The table summarizes PET-MAD-S 1.6+D3(BJ) results from UPET for the minimum optical phonon frequency, formation energy and volume per atom of 19 crystals that contain indium. The mean atomic mass is included for reference. It follows from the formula and is not an outcome of the calculations.

| crystal | min. optical phonon at Γ (cm⁻¹) | mean atomic mass (u) | formation energy (eV/atom) | volume per atom (Å³) |
|---|---|---|---|---|
| In2TeSe (P3m1) | 18.88 | 109.1 | -0.55 | 32.2 |
| In4SbAs2P (Cm) | 40.22 | 95.2 | -0.30 | 28.8 |
| GaIn3Se4 (Pm) | 40.27 | 91.3 | -0.66 | 27.9 |
| In3CuP2Te2 (P-4m2) | 46.69 | 90.6 | -0.34 | 27.4 |
| GaInAu2S4 (I-42m) | -55.27 | 88.3 | -0.45 | 22.2 |
| Ga2InSbAs2 (P3m1) | 38.04 | 87.6 | -0.27 | 26.2 |
| Ga3In2SbAs4 (I-4m2) | 34.16 | 86.0 | -0.34 | 25.7 |
| GaInSe2 (P-3m1) | 18.59 | 85.6 | -0.65 | 26.9 |
| Ga4In4Se7S (Pm) | 19.28 | 82.7 | -0.67 | 26.3 |
| In7P6N (Imm2) | 42.71 | 71.7 | -0.28 | 23.7 |
| Ga3In3Sb2N4 (Cm) | 54.88 | 71.1 | -0.08 | 17.6 |
| Al2In2BAs5 (Cm) | 52.04 | 66.9 | -0.28 | 22.4 |
| Y3In5N8 (Cmm2) | 113.04 | 59.6 | -0.80 | 13.2 |
| Sr2NbInN4 (C2/m) | -220.56 | 54.9 | -0.90 | 13.9 |
| Y2ScInN4 (I-4m2) | 115.57 | 49.2 | -1.58 | 13.3 |
| YScInN3 (Pmmm) | 83.27 | 48.5 | -1.43 | 12.8 |
| YScInN3 (Imm2) | 131.38 | 48.5 | -1.44 | 12.7 |
| ScAlInN3 (Imm2) | -119.30 | 38.1 | -1.17 | 10.6 |
| InB7N8 (Cmm2) | -313.63 | 18.9 | -0.87 | 9.7 |

Knowing the minimum optical phonon frequency of a crystal here tells us little about its mean atomic mass. At one end of the range sits YScInN3 (Imm2), with a minimum optical phonon frequency of 131.38 cm⁻¹. At the other end is InB7N8, with -313.63 cm⁻¹. Taken as a group, the 4 crystals that contain yttrium show a mean minimum optical phonon frequency of 110.81 cm⁻¹. For the remaining crystals the mean is -20.20 cm⁻¹. A word on reading the phonon table: a negative entry is how an imaginary frequency is reported, and it tells us the structure is not stable as given. It is worth keeping in mind that such calculations say nothing about whether every one of these crystals can be made. Some are known only on paper.